For 9 antimony vacancies in crystals that contain antimony, the defect formation energy and density of states near the Fermi level were calculated with PBEsol in VASP. The values are given below.

```
crystal    crystal structure                                      defect  defect formation energy (eV)  DOS within 0.4 eV of the Fermi level (states/eV per atom)
Ti3W3Sb2                 R32                Sb vacancy, cell of 31 atoms                          4.58                                                       0.77
Zr2CuSb3               P-4m2  Sb vacancy (8-fold site), cell of 23 atoms                          3.50                                                       0.64
LaSb               rock salt                Sb vacancy, cell of 31 atoms                          3.05                                                       0.33
LaPd2Sb2              P4/nmm  Sb vacancy (5-fold site), cell of 29 atoms                          3.04                                                       0.50
MnCuSb                 I-4m2                Sb vacancy, cell of 23 atoms                          2.90                                                       0.46
NiSbSe                 P2_13                Sb vacancy, cell of 23 atoms                          1.83                                                       0.52
Ga3In2Sb5                R3m  Sb vacancy (site 1 of 5), cell of 29 atoms                          1.77                                                       0.20
BaCaSb4                   Pm  Sb vacancy (site 3 of 4), cell of 23 atoms                          0.83                                                       0.31
Sr3Zn4Sb4               Immm  Sb vacancy (6-fold site), cell of 32 atoms                         -0.22                                                       0.31
```

Where the defect formation energy is higher, the density of states near the Fermi level is mostly higher too. Against the tendency, the density of states near the Fermi level of the Sb vacancy in LaSb is lower than that of the Sb vacancy in NiSbSe (0.33 states/eV per atom against 0.52 states/eV per atom), although the Sb vacancy in LaSb has the higher defect formation energy (3.05 eV against 1.83 eV). The highest density of states near the Fermi level in the table is found for the Sb vacancy in Ti3W3Sb2 (0.77 states/eV per atom), the lowest for the Sb vacancy in Ga3In2Sb5 (0.20 states/eV per atom). Only neutral defects were considered, and atoms were taken as exchanged with the pure elements.